A table of films with (110) faces: band gap and ionisation energy

Here are 9 films with (110) faces, each with its band gap and ionisation energy as calculated using PBE+D3(BJ) in Quantum ESPRESSO 7.5. The structures used here come from an earlier relaxation with r2SCAN, a different method from the one used for the values.

```
crystal         crystal structure                     film  band gap (eV)  ionisation energy (eV)
ZnF2(110)                  rutile                    6.8 Å            3.4                   8.364
LiF(110)                rock salt                   12.9 Å            6.1                   7.150
CdHgS2(110)                Pmn2_1                   14.6 Å            0.9                   5.698
NaNO2(110)                   Imm2                   14.8 Å            2.4                   5.668
AlN(110)              zinc blende                    9.3 Å            2.7                   5.609
Al7As5P2(110)                   –   14 Å, P at the surface            0.8                   5.346
AlAs(110)                       –  14 Å, As at the surface            0.9                   5.293
GaAs(110)             zinc blende                   18.4 Å            0.9                   4.871
Al7Sb2As5(110)                  –  14 Å, Sb at the surface            0.4                   4.728
```

On the whole, crystals with a higher ionisation energy also have a larger band gap, though the rule is not strict. The trend is not without exceptions. The ionisation energy of CdHgS2(110) is higher than that of AlN(110), 5.698 eV compared with 5.609 eV, but the band gap of CdHgS2(110) is smaller: 0.9 eV against 2.7 eV. Another pair that goes against the trend is Al7As5P2(110) and GaAs(110). Although Al7As5P2(110) has a higher ionisation energy (5.346 eV, against 4.871 eV for GaAs(110)), its band gap is smaller: 0.8 eV as opposed to 0.9 eV.